## Change in volume per atom, gap between filled and empty levels and distance to the site's neighbours in point defects in crystals that contain titanium, calculated values

Below are 6 point defects in crystals that contain titanium. The columns give their change in volume per atom, gap between filled and empty levels and distance to the site's neighbours. These values come from r2SCAN calculations in the unnamed code.

| crystal | crystal structure | defect | change in volume (%) | gap between filled and empty levels (eV) | mean distance to neighbours (Å) |
|---|---|---|---|---|---|
| TiAl2O5 | Cmcm | S-doped, cell of 48 atoms | 4.584 | 2.8 | 2.25 |
| PbTiO3 | P4mm | Au-doped, cell of 40 atoms | 1.483 | 0.4 | 2.04 |
| La2Ti2O7 | Cmc2_1 | In-doped, cell of 44 atoms | 1.362 | 0.9 | 2.11 |
| Sr2TiO4 | I4/mmm | Ta-doped, cell of 63 atoms | 0.945 | 0.0 | 1.97 |
| Hf3TiO8 | P-43m | Nb-doped, cell of 48 atoms | 0.537 | 0.0 | 1.97 |
| Ti3Ga | P6_3/mmc | W-doped, cell of 24 atoms | -0.533 | 0.0 | 2.83 |

The gap between filled and empty levels mostly grows with the change in volume per atom. A few crystals may break this pattern. Compare Au-doped PbTiO3 with In-doped La2Ti2O7. The change in volume per atom is larger for Au-doped PbTiO3, at 1.483 % against 1.362 %. The gap between filled and empty levels of Au-doped PbTiO3, 0.4 eV, is nevertheless smaller than that of In-doped La2Ti2O7, 0.9 eV.